For 13 crystals that contain nitrogen, the effective electron mass and band gap given below were obtained from LDA calculations performed in SIESTA. Structural relaxation preceded the calculations and was carried out with PBEsol. The mean atomic mass follows from the formula alone and was not calculated.

| crystal | mean atomic mass (u) | electron mass (mₑ) | band gap (eV) |
|---|---|---|---|
| Ca3BN3 (P4/mmm) | 24.7 | 0.357 | 0.5 |
| Sc4AlGaN6 (C2/m) | 30.0 | 0.333 | 0.6 |
| Ge3Sn3N8 (P-6) | 49.0 | 0.170 | 0.8 |
| Sc4GaInN6 (Pm) | 37.4 | 0.434 | 0.9 |
| YScInN3 (Imm2) | 48.5 | 0.374 | 1.1 |
| YScInN3 (P3m1) | 48.5 | 0.453 | 1.1 |
| Sc3Al2InN6 (Cm) | 32.3 | 0.471 | 1.1 |
| Y2AlInN4 (P3m1) | 47.0 | 0.177 | 1.2 |
| Sc2AlInN4 (R-3m) | 36.0 | 0.504 | 1.3 |
| ScInN2 (R-3m) | 46.9 | 0.663 | 1.8 |
| ScAlN2 (Pna2_1) | 25.0 | 1.322 | 2.4 |
| AlB3N4 (Pm) | 14.4 | 0.627 | 2.6 |
| ScAl5N6 (P3m1) | 22.0 | 0.959 | 3.0 |

Across the table, effective electron mass and band gap tend to increase together: crystals with a larger effective electron mass mostly have a larger band gap. Comparing Sc4GaInN6 with Y2AlInN4 gives a counterexample. The effective electron mass of Sc4GaInN6 (0.434 mₑ) exceeds that of Y2AlInN4 (0.177 mₑ), while the band gap of Sc4GaInN6 (0.9 eV) is smaller than that of Y2AlInN4 (1.2 eV). Among the entries, the largest band gap belongs to ScAl5N6, at 3.0 eV, and the smallest to Ca3BN3, at 0.5 eV.

Band gaps from LDA are as a rule smaller than the measured values.